**Work function and density of states near the Fermi level for a set of films with (100) faces**

rev-vdW-DF2 calculations performed in CP2K provide the work function and density of states near the Fermi level of the 9 films with (100) faces collected here. The calculations were performed on structures relaxed beforehand with PBEsol.

```
crystal         crystal structure                     film  work function (eV)  DOS within 0.2 eV of the Fermi level (states/eV per atom)
BaCu2As2(100)              I4/mmm                    6.3 Å                4.00                                                       0.52
Hf2In4Tl(100)                   –  10 Å, Tl at the surface                4.01                                                       0.76
ZrTiSi2(100)               Pmn2_1                    5.6 Å                4.12                                                       0.54
Ge2SnPb2C(100)              I-4m2                    6.2 Å                3.97                                                       0.44
Ti2SeS(100)                  Imm2                    4.9 Å                4.12                                                       0.86
ZrPtSi2(100)               Pmn2_1                    6.1 Å                4.57                                                       0.50
PdPtW(100)                   Imm2                    5.5 Å                5.17                                                       0.54
Hf2In5(100)                     –  10 Å, In at the surface                4.00                                                       0.75
PtSi(100)                       –   8 Å, Si at the surface                5.17                                                       0.36
```

No crystal in the table exceeds the density of states near the Fermi level of Ti2SeS(100) (0.86 states/eV per atom), and none falls below that of PtSi(100) (0.36 states/eV per atom). No clear relation between work function and density of states near the Fermi level is apparent in this table. The 3 crystals that contain platinum have a mean density of states near the Fermi level of 0.47 states/eV per atom, compared with 0.65 states/eV per atom for the others.